### Density, band gap and mean nearest-neighbour distance of crystals of space group P4/mmm that contain oxygen

For this exercise I calculated the density, band gap and mean nearest-neighbour distance of 9 crystals of space group P4/mmm that contain oxygen with optB88-vdW, running CP2K, and collected the results in the table below. The mean atomic mass in the table is not a result of the calculations. It follows from the formula alone.

```
crystal     density (g/cm³)  band gap (eV)  mean atomic mass (u)  mean nearest-neighbour distance (Å)
Sr2NbSnO6               5.7          0.000                 48.29                                2.212
Sr2TiNbO6               5.3          0.000                 41.20                                2.148
LuBi2ClO4               8.4          1.063                 86.55                                2.420
BaSrO2                  5.4          2.273                 64.24                                2.698
Ba3HfSn2O9              7.3          0.974                 64.79                                2.268
Sr2ZrNbO6               5.4          0.000                 45.54                                2.216
HfNbPb2O6               9.3          0.000                 78.18                                2.220
NaLaPb2O6               7.3          0.000                 67.23                                2.296
HfSn3O6                 7.4          1.919                 63.06                                2.231
```

I see a tendency for mean nearest-neighbour distance and band gap to go up together, with some exceptions. Compare NaLaPb2O6 with HfSn3O6: with mean nearest-neighbour distance values of 2.296 Å and 2.231 Å, the mean nearest-neighbour distance of NaLaPb2O6 is larger. Its band gap, however, is smaller, at 0.000 eV against 1.919 eV. With mean nearest-neighbour distance values of 2.220 Å and 2.231 Å, HfNbPb2O6 and HfSn3O6 are hard to tell apart by mean nearest-neighbour distance. Their band gap separates them clearly, 0.000 eV against 1.919 eV. Of all entries, BaSrO2 has the largest mean nearest-neighbour distance, at 2.698 Å, and Sr2TiNbO6 the smallest, at 2.148 Å.